The formation energy, mean nearest-neighbour distance and density tabulated here were calculated for 14 crystals that contain silver. The calculations used r2SCAN and were run in VASP. Mean atomic masses are included for reference. They are fixed by the composition and do not come from the calculations. Calculations of this kind do not show whether all of these crystals can be made, and some exist only on paper.

```
crystal        structure  formation energy (eV/atom)  mean nearest-neighbour distance (Å)  density (g/cm³)  mean atomic mass (u)
KAg2BN2           I4/mmm                     -0.0172                                1.974             5.38                    49
AlAgSeS       I2_12_12_1                     -0.8283                                2.370             4.48                    61
CaAg2S2            P-3m1                     -1.0393                                2.682             5.12                    64
Ag5Cl4F           I4/mmm                     -0.6864                                2.536             5.45                    70
AlAg2BSe4            I-4                     -0.4270                                2.265             5.42                    71
AgCl         zinc blende                     -0.5716                                2.590             4.45                    72
ZnAg2PbS4          I-42m                     -0.3619                                2.420             5.42                    77
SrAg4CS            P-6m2                      0.4402                                2.368             6.33                    80
NiCu2Ag3Sn2         Pmm2                      0.0925                                2.715             9.54                    93
Zn3Ag3Sn2           Pmm2                      0.1139                                2.796             8.39                    95
InCu3Ag2Sn2           Pm                      0.1017                                2.650             8.75                    95
Ag2GePbTe4          Ama2                     -0.1669                                2.703             6.58                   126
AgAu2Sb             Amm2                      0.0515                                2.830            13.10                   156
AgAu3Pd             P3m1                      0.0990                                2.698            13.92                   161
```

Crystals with a larger mean nearest-neighbour distance tend, on the whole, to have a higher mean atomic mass as well. CaAg2S2 and SrAg4CS illustrate an exception: the mean nearest-neighbour distance of CaAg2S2 (2.682 Å) is larger than that of SrAg4CS (2.368 Å), but the mean atomic mass of CaAg2S2 (64 u) is lower than that of SrAg4CS (80 u). The mean nearest-neighbour distance ranges from 1.974 Å for KAg2BN2 up to 2.830 Å for AgAu2Sb.